# Computed mean nearest-neighbour distance, electron affinity and ionisation energy for a set of single layers that contain selenium

For 8 single layers that contain selenium, the table reports mean nearest-neighbour distance, electron affinity and ionisation energy as obtained from calculations with LDA. These calculations were carried out in Quantum ESPRESSO.

```
crystal  mean nearest-neighbour distance (Å)  electron affinity (eV)  ionisation energy (eV)
AlSe                                    2.43                   4.084                     6.1
WMoSe4                                  2.50                   3.895                     5.5
PtSnSe4                                 2.52                   4.847                     5.6
MoTeSe                                  2.56                   4.039                     5.2
ZrSeS                                   2.57                   5.449                     6.0
Zr2Se3S                                 2.59                   5.498                     5.8
Ge2TeSe                                 2.61                   3.956                     4.3
SnSe                                    2.79                   3.745                     4.8
```

In most cases, a higher ionisation energy goes with a larger electron affinity. One exception concerns AlSe and Zr2Se3S. Of the two, AlSe has the higher ionisation energy, at 6.1 eV compared with 5.8 eV. Its electron affinity of 4.084 eV is nevertheless smaller than the 5.498 eV found for Zr2Se3S. Zr2Se3S shows the largest electron affinity in the table, with 5.498 eV. SnSe lies at the other end, with 3.745 eV.